## Volume per atom and density of crystals of space group P6/mmm

For 12 crystals of space group P6/mmm, we calculate the volume per atom and density with PET-OMat-S, running the calculations in UPET, and collect the results in the table below. One column, the mean atomic mass, stands apart: the formula determines it, not the calculations.

| crystal | mean atomic mass (u) | volume per atom (Å³) | density (g/cm³) |
|---|---|---|---|
| MoO3 | 36 | 15.161 | 3.94 |
| NaSb3O9 | 41 | 14.800 | 4.59 |
| ScNi5 | 56 | 12.771 | 7.33 |
| TiGe2 | 64 | 16.546 | 6.46 |
| LaNi3Cu2 | 74 | 14.746 | 8.30 |
| ScMn6Ge2Sn4 | 77 | 16.216 | 7.84 |
| LaDyRu6C4 | 80 | 12.861 | 10.28 |
| InSb2 | 119 | 28.645 | 6.92 |
| Hf4Zn3 | 130 | 18.449 | 11.70 |
| LaPd3Pt2 | 141 | 18.911 | 12.42 |
| CaHfAu10 | 182 | 20.512 | 14.76 |
| LaOs3Pb2 | 187 | 21.371 | 14.56 |

Where the volume per atom is larger, the mean atomic mass tends to be higher too. The trend does not hold for MoO3 and LaDyRu6C4. The volume per atom of MoO3 (15.161 Å³) exceeds that of LaDyRu6C4 (12.861 Å³), while the mean atomic mass of MoO3 (36 u) is lower than the 80 u of LaDyRu6C4. No crystal here has a volume per atom above that of InSb2, 28.645 Å³, and none falls below that of ScNi5, 12.771 Å³.